The table below lists Fermi velocity, density of states near the Fermi level and net spin moment per atom for 7 crystals that contain zinc, all calculated with PBE in VASP 6.6.1.

| crystal | mean Fermi velocity (×10⁵ m/s) | DOS within 0.2 eV of the Fermi level (states/eV per atom) | net moment per atom (μB) |
|---|---|---|---|
| Zn2FeSi (Heusler) | 3.695 | 0.8 | 0.504 |
| MnZn3 (P-6m2) | 4.103 | 0.6 | 0.592 |
| MnZn2Cu (P4/mmm) | 5.252 | 0.5 | 0.685 |
| MnZn3 (R-3m) | 4.107 | 0.7 | 0.711 |
| MgZnFeNi (Pmm2) | 3.785 | 0.6 | 0.716 |
| Mn2ZnCd (P4/mmm) | 3.228 | 0.8 | 1.636 |
| GdZn (CsCl type) | 3.271 | 1.0 | 3.769 |

Of all crystals in the table, GdZn has the highest density of states near the Fermi level (1.0 states/eV per atom) and MnZn2Cu the lowest density of states near the Fermi level (0.5 states/eV per atom). On the whole, crystals with a higher density of states near the Fermi level have a lower Fermi velocity, though not every pair follows this.

MnZn3 (R-3m) and MgZnFeNi don't fit this. The density of states near the Fermi level of MnZn3 (R-3m) is higher (0.7 states/eV per atom vs. 0.6 states/eV per atom), but its Fermi velocity of 4.107 ×10⁵ m/s is higher than the 3.785 ×10⁵ m/s of MgZnFeNi. Splitting the table: the 4 crystals that contain manganese average 0.7 states/eV per atom in density of states near the Fermi level, the rest 0.8 states/eV per atom.